vdW-DF-C09 calculations in SIESTA 5.4.2 supplied the mean nearest-neighbour distance, density and minimum direct gap of the 15 crystals of three elements in the following table. The mean atomic mass is not a calculated result. It follows directly from the chemical formula.

| crystal | structure | mean nearest-neighbour distance (Å) | density (g/cm³) | mean atomic mass (u) | minimum direct gap (eV) |
|---|---|---|---|---|---|
| ZrHfSe4 | P-4m2 | 2.66 | 6.89 | 97.60 | 0.4 |
| Pb5Te4S | I4/mmm | 3.12 | 8.08 | 157.85 | 0.4 |
| CdPbO2 | P4mm | 2.30 | 8.74 | 87.90 | 0.8 |
| Sc2Ge2Se5 | P-3m1 | 2.72 | 4.95 | 70.00 | 0.9 |
| AlCuTe2 | I-42d | 2.61 | 5.16 | 86.43 | 1.2 |
| CaCu2O2 | I4_1/amd | 1.94 | 5.18 | 39.83 | 1.4 |
| MgCdTe2 | P3m1 | 2.81 | 4.75 | 97.98 | 1.4 |
| MgSiN2 | P3m1 | 1.80 | 3.02 | 20.10 | 1.4 |
| Zn2SeS | Cm | 2.38 | 4.69 | 60.45 | 1.7 |
| SrCu2O2 | I4_1/amd | 1.96 | 5.74 | 49.34 | 1.7 |
| InPS4 | I222 | 2.17 | 3.12 | 45.67 | 1.7 |
| MgPbO2 | P4mm | 2.16 | 6.47 | 65.88 | 2.0 |
| Sc2GaN3 | P-3m1 | 2.19 | 5.22 | 33.61 | 2.0 |
| KYSe2 | R-3m | 2.96 | 4.22 | 71.49 | 2.7 |
| LaYO3 | P3m1 | 2.31 | 6.23 | 55.16 | 4.3 |

Sorting the table by mean atomic mass shows the mean nearest-neighbour distance increasing for the most part. A departure from this is found for ZrHfSe4 and KYSe2. Although the mean atomic mass of ZrHfSe4 is higher (97.60 u versus 71.49 u), its mean nearest-neighbour distance is smaller (2.66 Å versus 2.96 Å). The largest mean nearest-neighbour distance belongs to Pb5Te4S (3.12 Å) and the smallest to MgSiN2 (1.80 Å).